Calculated band gap and electron affinity of films that contain cadmium

The table below lists the band gap and electron affinity of 17 films that contain cadmium, as they were calculated with HSE06@PBE in GPAW. The calculations started from structures that had already been relaxed with PBEsol.

| crystal | crystal structure | film | band gap (eV) | electron affinity (eV) |
|---|---|---|---|---|
| Cd2HgF6(100) | Immm | 7.7 Å | 4.129 | 4.82 |
| In2CdSe4(101) | I-42m | 15.5 Å | 1.631 | 4.65 |
| CdSe(110) | zinc blende | 12.9 Å | 1.914 | 4.31 |
| CdS(11-20) | wurtzite | 8.2 Å | 2.802 | 3.98 |
| ZnCd2SeS2(010) | Imm2 | 12.1 Å | 2.404 | 3.98 |
| Cd2TeSe(11-20) | R3m | 11.1 Å | 1.884 | 3.96 |
| ZnCdSeS(11-20) | P3m1 | 8.0 Å | 2.792 | 3.70 |
| ZnCd2Te3(010) | Imm2 | 20.2 Å | 1.902 | 3.65 |
| Zn2Cd2SeS3(11-20) | – | 8 Å, Se at the surface | 3.127 | 3.60 |
| Cd2SeS(11-20) | P3m1 | 4.2 Å | 3.123 | 3.50 |
| CdS2(001) | Pa-3 | 9.4 Å | 2.032 | 3.47 |
| MgCdSeS(11-20) | P3m1 | 4.2 Å | 3.709 | 3.31 |
| ZnCdHgTe3(100) | Imm2 | 4.5 Å | 2.332 | 3.22 |
| CaCdF4(100) | C2/m | 6.2 Å | 6.523 | 3.17 |
| Cd2PI(11-20) | R3m | 4.3 Å | 3.016 | 3.15 |
| SrZnCdAs2(11-20) | P3m1 | 4.3 Å | 1.668 | 3.03 |
| MgCdTe2(11-20) | P3m1 | 4.6 Å | 3.334 | 2.92 |

Between the electron affinity and the band gap, no clear relation could be made out for these crystals. A similar electron affinity did not mean a similar band gap. The crystals ZnCdHgTe3(100) and CaCdF4(100) had an electron affinity of 3.22 eV and 3.17 eV, but a band gap of 2.332 eV and 6.523 eV.